Computed interlayer binding energy, layer spacing and mean nearest-neighbour distance of sheets that contain sulfur

The table below lists the interlayer binding energy, layer spacing and mean nearest-neighbour distance of 6 sheets that contain sulfur, all calculated with rev-vdW-DF2 in Quantum ESPRESSO 7.5.

```
crystal                       form  binding energy of the two layers (J/m²)  layer spacing (Å)  mean nearest-neighbour distance (Å)
In2SeS      turned 180°, S over Se                                     0.15               9.05                                 2.60
TaS2     parallel, S over a hollow                                     0.37               6.09                                 2.48
NiSO         turned 180°, O over O                                     0.60               4.50                                 2.05
WS2          turned 180°, S over S                                     0.24               6.79                                 2.42
HfSeS          parallel, Se over S                                     0.20               6.61                                 2.59
MoSeS       turned 180°, S over Se                                     0.24               6.92                                 2.45
```

The mean nearest-neighbour distances range from 2.05 Å for NiSO to 2.60 Å for In2SeS. Taken as a whole, the entries with a larger mean nearest-neighbour distance show a lower interlayer binding energy in most cases. TaS2 and WS2 run counter to this tendency. TaS2 has the larger mean nearest-neighbour distance of the two, 2.48 Å against 2.42 Å, but a higher interlayer binding energy, 0.37 J/m² against 0.24 J/m².